**Crystals of three elements: minimum direct gap and effective electron mass**

This table lists minimum direct gap and effective electron mass for 9 crystals of three elements. All values were calculated with optB88-vdW in CP2K. The structures used here come from an earlier relaxation with PBEsol.

| crystal | structure | minimum direct gap (eV) | electron mass (mₑ) |
|---|---|---|---|
| ZrHfO4 | I-4m2 | 4.4 | 0.7 |
| Rb4HfSe4 | P-43m | 2.5 | 0.4 |
| ZrSiC2 | R3m | 1.0 | 0.5 |
| LiCuCl2 | P4/mmm | 1.5 | 0.3 |
| Si4SnC5 | Cm | 1.5 | 0.3 |
| Li4TiS4 | I-42m | 2.8 | 1.1 |
| ZrSnS4 | Imma | 0.4 | 0.3 |
| HfSiC2 | P6_3mc | 1.1 | 0.3 |
| Sc5GaN6 | P2/m | 0.3 | 0.2 |

The minimum direct gap ranges from 0.3 eV for Sc5GaN6 to 4.4 eV for ZrHfO4. Crystals with a larger minimum direct gap mostly have a larger effective electron mass as well.

Compare LiCuCl2 with ZrSiC2. The minimum direct gap of LiCuCl2, 1.5 eV, is larger than the 1.0 eV of ZrSiC2. The effective electron mass of LiCuCl2, 0.3 mₑ, is smaller than the 0.5 mₑ of ZrSiC2. This goes against the tendency. The 3 crystals that contain hafnium have a mean minimum direct gap of 2.7 eV. The others have a mean of 1.2 eV.